**Calculated energy above the bulk, layer spacing and mean nearest-neighbour distance for sheets that contain germanium**

Below are energy above the bulk, layer spacing and mean nearest-neighbour distance of 20 sheets that contain germanium. None of the values is measured. They were computed in MACE 0.3.16 with MACE-MPA-0+D3(BJ).

```
crystal     energy above the bulk (J/m²)  layer spacing (Å)  mean nearest-neighbour distance (Å)
CdGeI4                             0.211               6.86                                 3.00
GaGeTe                             0.252              11.70                                 2.51
Y2GeI2                             0.330              10.25                                 2.98
GeSnBi4Se8                         0.363              13.08                                 2.83
NaGeI3                             0.367               7.21                                 2.81
Zn2GeP2Cl2                         0.371               5.39                                 2.31
GeSn2Se6                           0.382               5.97                                 2.64
GeSnSe4                            0.404               5.87                                 2.61
GeSnSe2S2                          0.411               5.89                                 2.52
InGeTe3                            0.438               6.92                                 2.64
GeSnBi4Te8                         0.470              14.00                                 3.03
CrGeTe3                            0.493               6.62                                 2.60
Ge2AsP                             0.545               6.45                                 2.40
SiGe5P6                            0.575               6.36                                 2.33
Ge3As2P                            0.577               6.52                                 2.40
GeP                                0.584               6.30                                 2.36
GePbAs2                            0.655               6.57                                 2.59
Hg2GeO4                            0.698               3.04                                 1.86
Ge3Sb2O9                           0.746               4.85                                 1.79
Ge2CO2                             0.787               6.30                                 1.86
```

No crystal here exceeds GeSnBi4Te8 in mean nearest-neighbour distance, at 3.03 Å. None falls below Ge3Sb2O9, at 1.79 Å. The trend is positive. A larger mean nearest-neighbour distance usually comes with a larger layer spacing.

Compare GeSn2Se6 with GaGeTe. The mean nearest-neighbour distance of GeSn2Se6 is larger, at 2.64 Å against 2.51 Å. The layer spacing of GeSn2Se6 is smaller, at 5.97 Å against 11.70 Å. This breaks the trend. GeSnSe4 and Ge2AsP form another exception. GeSnSe4 has the larger mean nearest-neighbour distance, at 2.61 Å against 2.40 Å. Yet its layer spacing is smaller, at 5.87 Å against 6.45 Å. CdGeI4 and GeSnBi4Te8 have nearly the same mean nearest-neighbour distance: 3.00 Å and 3.03 Å. Their layer spacings differ clearly: 6.86 Å and 14.00 Å.